Table of transverse speed of sound, estimated Vickers hardness, band gap and longitudinal speed of sound for crystals of space group Pmm2 that contain arsenic

Here you find 11 crystals of space group Pmm2 that contain arsenic. For each of them, the transverse speed of sound, estimated Vickers hardness, band gap and longitudinal speed of sound were calculated with PBEsol in VASP, and the table shows the results.

| crystal | transverse speed of sound (km/s) | estimated Vickers hardness (GPa) | band gap (eV) | longitudinal speed of sound (km/s) |
|---|---|---|---|---|
| In2AsP | 2.35 | 4 | 0.0 | 4.35 |
| Al8SbAs7 | 3.16 | 6 | 0.9 | 5.62 |
| AlIn5As4P2 | 2.45 | 5 | 0.2 | 4.49 |
| GaIn3As4 | 2.28 | 4 | 0.0 | 4.18 |
| AlIn5As5P | 2.35 | 4 | 0.0 | 4.32 |
| B3AsP2 | 6.25 | 23 | 1.0 | 9.68 |
| Ga4SbAsP2 | 2.97 | 7 | 0.4 | 5.11 |
| AlGa3SbAs3 | 2.78 | 6 | 0.3 | 4.83 |
| Al3GaSbAs3 | 2.94 | 6 | 0.8 | 5.20 |
| In3BAs2P2 | 2.28 | 4 | 0.0 | 4.50 |
| Al3BAsP3 | 4.20 | 8 | 0.6 | 7.49 |

If you compare the band gap and the transverse speed of sound column, you will see that a larger band gap mostly goes with a higher transverse speed of sound. Al8SbAs7 and Al3BAsP3 go against this tendency. The band gap is 0.9 eV for Al8SbAs7 and 0.6 eV for Al3BAsP3, so it is larger for Al8SbAs7, but the transverse speed of sound of Al8SbAs7 is lower: 3.16 km/s compared with 4.20 km/s.